For 12 crystals that contain selenium, formation energy and transverse speed of sound were calculated with PBE using SIESTA 5.4.2. The results are tabulated below.

| crystal | structure | formation energy (eV/atom) | transverse speed of sound (km/s) |
|---|---|---|---|
| Na4SeSO8 | F222 | -1.552 | 2.8 |
| Sc2Te2Se | P-6m2 | -1.225 | 1.9 |
| Mg3TeSeS | Imm2 | -1.171 | 2.3 |
| Mg4TeSe3 | P-43m | -1.157 | 2.1 |
| NaInSe2 | R-3m | -0.870 | 2.2 |
| Na3SbSe2S2 | Fmm2 | -0.790 | 1.5 |
| Na3SbSe4 | I-43m | -0.776 | 1.4 |
| Zn4TeSeS2 | P3m1 | -0.665 | 2.2 |
| Zn3HgSeS3 | P3m1 | -0.640 | 2.0 |
| Li2AsPSe4 | P1 | -0.573 | 1.9 |
| Ge2SeS | R-3m | -0.313 | 3.0 |
| Zn2TeSe | P4/mmm | -0.274 | 2.3 |

In this set, the transverse speed of sound does not follow the formation energy in any clear way. Of the crystals listed, Ge2SeS has the highest transverse speed of sound (3.0 km/s) and Na3SbSe4 the lowest transverse speed of sound (1.4 km/s).